**Computed volume per atom, formation energy and Fermi velocity: crystals of two elements**

Below are volume per atom, formation energy and Fermi velocity of 12 crystals of two elements. All values were calculated with r2SCAN+rVV10 in VASP.

```
crystal   structure  volume per atom (Å³)  formation energy (eV/atom)  mean Fermi velocity (×10⁵ m/s)
ScSe      rock salt                20.252                      -1.833                            6.72
IrTe2     CdI2 type                24.486                      -0.320                            5.88
HgCl      CsCl type                22.912                      -0.259                            3.95
PbTe      CsCl type                30.903                      -0.254                            5.97
NiSe         P4/nmm                17.612                      -0.247                            2.94
LaCu      CsCl type                23.868                      -0.107                            5.67
MnCo3    Cu3Au type                11.596                      -0.002                            3.24
CoPd        WC type                12.987                       0.087                            3.69
PtB        P6_3/mmc                11.208                       0.198                            6.26
NiMo        WC type                13.121                       0.213                            4.61
AgB        P6_3/mmc                12.741                       0.449                            6.31
HS        rock salt                 9.592                       1.191                            9.08
```

Where the formation energy is higher, the volume per atom is usually smaller. An exception: PbTe has a higher formation energy than ScSe (-0.254 eV/atom against -1.833 eV/atom), while its volume per atom is larger (30.903 Å³ against 20.252 Å³). The largest volume per atom belongs to PbTe (30.903 Å³), the smallest to HS (9.592 Å³).